Minimum direct gap and electron affinity across films that contain zinc

Here are 6 films that contain zinc, each with its minimum direct gap and electron affinity. The numbers come from calculations with PBEsol, run in GPAW.

```
crystal,crystal structure,film,minimum direct gap (eV),electron affinity (eV)
Sr2ZnWO6(010),P2_1/c,11.2 Å,2.249,3.83
ZnGa2TeS3(101),–,"9 Å, Te at the surface",1.468,3.98
Zn2GeO4(110),I-42d,12.6 Å,2.108,5.53
Zn5SeS4(100),Imm2,3.8 Å,2.747,3.28
BaZn2As2(101),I4/mmm,7.8 Å,0.634,3.90
ZnS(110),zinc blende,13.3 Å,2.311,3.72
```

There is a clear tendency here. The electron affinity is usually smaller when the minimum direct gap is larger. The tendency does not hold for Zn2GeO4(110) and BaZn2As2(101). Of the two, Zn2GeO4(110) has the larger minimum direct gap, at 2.108 eV compared with 0.634 eV. But its electron affinity of 5.53 eV is larger than the 3.90 eV of BaZn2As2(101). The minimum direct gap is largest for Zn5SeS4(100) (2.747 eV) and smallest for BaZn2As2(101) (0.634 eV).